### Effective hole mass and minimum direct gap computed for crystals that contain selenium

For 18 crystals that contain selenium we calculated the effective hole mass and minimum direct gap with LDA, using SIESTA, and the results are collected in the table below. The crystal structures had been relaxed beforehand with r2SCAN+D3(BJ). The mean atomic mass is not a result of the calculations but follows directly from the formula.

| crystal | hole mass (mₑ) | minimum direct gap (eV) | mean atomic mass (u) |
|---|---|---|---|
| In6Se5S (Cm) | 0.1 | 0.31 | 93 |
| HfSeS (C2/m) | 0.2 | 0.51 | 97 |
| Ga3InSe4 (Cm) | 0.2 | 0.55 | 80 |
| CdSe4S (Pmn2_1) | 0.4 | 0.56 | 77 |
| ZrPtSe2S2 (Pm) | 0.7 | 0.60 | 85 |
| GaInSeS (R3m) | 0.2 | 0.67 | 74 |
| ZrHf2Se4S2 (Cm) | 0.3 | 0.70 | 92 |
| In2Se3 (Pnma) | 0.6 | 0.74 | 93 |
| HfSn4Se10 (P-3m1) | 0.7 | 0.89 | 96 |
| CuSbP2Se6 (C2) | 0.6 | 0.98 | 72 |
| Sb4Se3S3 (Pmn2_1) | 0.9 | 1.00 | 82 |
| Mo4Te3SeS4 (Pm) | 1.2 | 1.06 | 81 |
| H5SeC9ClO (P-1) | 5.6 | 1.13 | 14 |
| InSe (C2/m) | 0.3 | 1.17 | 97 |
| NaSbP2Se6 (C2) | 1.0 | 1.30 | 68 |
| SbSeI (Pnma) | 0.7 | 1.32 | 109 |
| AgBiP2Se6 (R-3) | 1.2 | 1.32 | 85 |
| W5Se4S6 (Cm) | 0.7 | 1.39 | 95 |

W5Se4S6 stands out with the largest minimum direct gap, 1.39 eV, whereas the smallest value, 0.31 eV, is found for In6Se5S. On the whole, crystals with a larger effective hole mass also tend to have a larger minimum direct gap, although the trend is not without exceptions. ZrPtSe2S2 and InSe go against this tendency: with an effective hole mass of 0.7 mₑ, ZrPtSe2S2 exceeds InSe (0.3 mₑ) in this respect, yet its minimum direct gap, 0.60 eV, is smaller than that of InSe, 1.17 eV. Some of these crystals exist only on paper, and calculations like these do not show which of them can be made.